**Table of density of states near the Fermi level and outward shift of the neighbours for point defects in crystals that contain cobalt**

Below are 8 point defects in crystals that contain cobalt. Their density of states near the Fermi level and outward shift of the neighbours were computed at the PBEsol level with the unnamed plane-wave code.

<table>
<tr><th>crystal</th><th>crystal structure</th><th>defect</th><th>DOS within 0.4 eV of the Fermi level (states/eV per atom)</th><th>mean outward shift of neighbours (Å)</th></tr>
<tr><td>CoRu2Sn</td><td>Heusler</td><td>Sn-on-Co antisite, cell of 32 atoms</td><td>1.20</td><td>0.027</td></tr>
<tr><td>CoNiPd</td><td>P3m1</td><td>Pd vacancy, cell of 26 atoms</td><td>1.23</td><td>−0.032</td></tr>
<tr><td>Ti3CoNi4Si4</td><td>Pm</td><td>Ni vacancy (site 4 of 4), cell of 23 atoms</td><td>0.78</td><td>−0.017</td></tr>
<tr><td>Hf3NbCo8</td><td>R3m</td><td>Co-on-Hf antisite (next to 12 Co, 3 Hf and 1 Nb), cell of 36 atoms</td><td>1.35</td><td>−0.055</td></tr>
<tr><td>Al4CoIr2</td><td>R-3m</td><td>Al vacancy (11-fold site), cell of 27 atoms</td><td>0.59</td><td>−0.014</td></tr>
<tr><td>CoNi3MoSi7</td><td>R3m</td><td>Mo-on-Si antisite (site 7 of 7), cell of 36 atoms</td><td>0.46</td><td>0.088</td></tr>
<tr><td>CoNi9Pd2</td><td>P4/mmm</td><td>Ni vacancy (site 2 of 4), cell of 47 atoms</td><td>1.41</td><td>−0.022</td></tr>
<tr><td>TiCo2NiSi5</td><td>Imm2</td><td>Si vacancy (next to 3 Co, 1 Ni and 6 Si), cell of 35 atoms</td><td>0.43</td><td>−0.015</td></tr>
</table>

A tendency appears when we sort by the outward shift of the neighbours. As the outward shift of the neighbours becomes larger, the density of states near the Fermi level mostly becomes lower. An exception to the trend: the Sn-on-Co antisite in CoRu2Sn has a larger outward shift of the neighbours than the Si vacancy in TiCo2NiSi5 (0.027 Å against −0.015 Å), but a higher density of states near the Fermi level (1.20 states/eV per atom against 0.43 states/eV per atom).